For 6 crystals of space group P4/mmm that contain aluminium, the degree of spin polarisation near the Fermi level, maximum zone-centre phonon frequency without LO shift, minimum optical phonon frequency and mean nearest-neighbour distance were calculated with PBEsol in GPAW. The values are collected in the following table.

```
crystal   degree of spin polarisation (%)  max. phonon at Γ, no LO shift (cm⁻¹)  min. optical phonon at Γ (cm⁻¹)  mean nearest-neighbour distance (Å)
Al2CoNi                               3.6                                 385.0                              187                               2.4691
Al3Co2Ir                             19.9                                 420.8                              127                               2.4862
TiAlCo2                              22.1                                 402.2                              197                               2.5000
Mn2Al3Co                             27.8                                 377.0                              158                               2.5094
Al2CoPt                              12.2                                 414.5                              127                               2.5257
Mn2ZnAl                              46.5                                 324.1                              177                               2.5885
```

Of all entries, Mn2ZnAl shows the highest degree of spin polarisation near the Fermi level and Al2CoNi the lowest, with values of 46.5 % and 3.6 %. The mean nearest-neighbour distance and the degree of spin polarisation near the Fermi level tend to rise together: where the mean nearest-neighbour distance is larger, the degree of spin polarisation near the Fermi level is mostly higher too. One counterexample is Al2CoPt, whose mean nearest-neighbour distance of 2.5257 Å is larger than that of TiAlCo2 (2.5000 Å). Its degree of spin polarisation near the Fermi level of 12.2 % is nevertheless lower than the 22.1 % found for TiAlCo2.